Poisson's ratio, shear modulus, density and transverse speed of sound across crystals that contain iron

MACE-MPA-0 calculations in MACE 0.3.16 gave the Poisson's ratio, shear modulus, density and transverse speed of sound listed here for 12 crystals that contain iron.

| crystal | structure | Poisson's ratio | shear modulus (GPa) | density (g/cm³) | transverse speed of sound (km/s) |
|---|---|---|---|---|---|
| FeCu2Mo | Pmmm | 0.40 | 40.24 | 8.95 | 2.120 |
| Fe2CoPd | P3m1 | 0.38 | 42.61 | 8.89 | 2.189 |
| Fe3Pt | Cu3Au type | 0.37 | 47.99 | 11.50 | 2.042 |
| ScFeO3 | R32 | 0.33 | 68.27 | 4.34 | 3.968 |
| Fe2CoPt | P4mm | 0.33 | 77.72 | 11.77 | 2.570 |
| Fe2PdPt | Pmmm | 0.31 | 80.54 | 12.19 | 2.571 |
| MnFeCoNi2 | Pc | 0.27 | 85.62 | 8.37 | 3.199 |
| Fe3CoNi6Pt2 | Pm | 0.31 | 88.08 | 11.08 | 2.819 |
| ZrFe6SiGe5 | P-6m2 | 0.25 | 89.02 | 7.69 | 3.402 |
| Fe2Pd3Pt3 | P4mm | 0.31 | 89.49 | 14.16 | 2.514 |
| La2AlFeO6 | Fm-3m | 0.25 | 97.46 | 6.52 | 3.865 |
| CrFeNi2 | Pmmm | 0.27 | 103.53 | 8.23 | 3.547 |

Of all entries, ScFeO3 has the highest transverse speed of sound (3.968 km/s) and Fe3Pt the lowest transverse speed of sound (2.042 km/s). Crystals with a higher density mostly have a lower transverse speed of sound. One exception is Fe2PdPt compared with FeCu2Mo: a higher density (12.19 g/cm³ against 8.95 g/cm³), but a higher transverse speed of sound (2.571 km/s against 2.120 km/s). A further exception: with 14.16 g/cm³ against 11.50 g/cm³, Fe2Pd3Pt3 has a higher density than Fe3Pt, yet a higher transverse speed of sound (2.514 km/s against 2.042 km/s). Mean transverse speed of sound: 2.503 km/s for the 5 crystals that contain platinum, 3.184 km/s for the others.